## Crystals that contain aluminium and their calculated effective hole mass, formation energy and effective electron mass

The table below lists the effective hole mass, formation energy and effective electron mass of 14 crystals that contain aluminium, calculated at the LDA level with VASP.

```
crystal       structure  hole mass (mₑ)  formation energy (eV/atom)  electron mass (mₑ)
AlGa2InS6            R3           0.602                       −0.79                0.11
Al2GaAs3          I-4m2           0.184                       −0.42                0.10
Al4Se3S            P3m1           0.418                       −0.74                0.76
Li5AlTeN2        P4/mmm           0.540                       −0.74                0.24
ScAlGa2In2N6         P1           2.075                       −0.92                0.26
AlIn6P7           I-4m2           0.159                       −0.27                0.08
AlGaInN3           P2_1           0.495                       −0.91                0.20
Sc3AlO6             R-3           2.458                       −3.78                2.28
AlInSbP              Cm           0.177                       −0.22                0.08
YScAl2O6          I-42m           1.048                       −3.66                1.01
AlIn3P4              Cm           0.243                       −0.30                0.11
Lu2ScAlO6         P-6m2           1.304                       −3.88                0.81
Al6SbAs5           P3m1           0.278                       −0.39                0.32
Al2InSb2As        I-4m2           0.100                       −0.18                0.05
```

The effective hole mass tends to decrease as the formation energy increases, so that crystals whose formation energy is higher mostly show a smaller effective hole mass. Not all pairs follow the trend. For AlGa2InS6, the formation energy is higher than for AlGaInN3 (−0.79 eV/atom against −0.91 eV/atom), while the effective hole mass of AlGa2InS6 (0.602 mₑ) is larger than that of AlGaInN3 (0.495 mₑ). Among the crystals in the table, Al2InSb2As has the highest formation energy (−0.18 eV/atom), whereas Lu2ScAlO6 has the lowest (−3.88 eV/atom).